The table below lists the effective electron mass, band gap and formation energy of 11 crystals that contain bismuth, as calculated with r2SCAN+D3(BJ) in VASP 6.6.1.

| crystal | electron mass (mₑ) | band gap (eV) | formation energy (eV/atom) |
|---|---|---|---|
| Bi4S4I3Cl (Pm) | 0.429 | 1.98 | -0.69 |
| Bi3Sb3Te3Se4S2 (P1) | 0.146 | 0.82 | -0.27 |
| Bi3SbTe4S2 (Cm) | 0.140 | 0.56 | -0.28 |
| Bi3SbTe3Se3 (Cm) | 0.132 | 0.39 | -0.31 |
| Bi3SbS6 (Cm) | 0.282 | 1.15 | -0.39 |
| BiSbTe2Se (C2) | 0.247 | 0.31 | -0.15 |
| BiSeCl (Pnma) | 0.384 | 1.97 | -0.79 |
| BiBr3 (C2/m) | 0.667 | 3.08 | -1.03 |
| Bi5SbS9 (Cm) | 0.229 | 0.92 | -0.44 |
| Bi3SbSe4S2 (Cm) | 0.171 | 0.54 | -0.41 |
| NbBiC2 (P6_3mc) | 0.415 | 0.55 | 0.67 |

The smallest effective electron mass is obtained for Bi3SbTe3Se3, with 0.132 mₑ, and the largest for BiBr3, with 0.667 mₑ. Crystals with a larger band gap mostly have a larger effective electron mass as well. Bi3SbTe4S2 and BiSbTe2Se run against this tendency. Although Bi3SbTe4S2 has the larger band gap (0.56 eV, compared with 0.31 eV for BiSbTe2Se), its effective electron mass of 0.140 mₑ is smaller than the 0.247 mₑ of BiSbTe2Se. A mean effective electron mass of 0.192 mₑ is found for the 7 crystals that contain antimony, compared with 0.474 mₑ for the rest.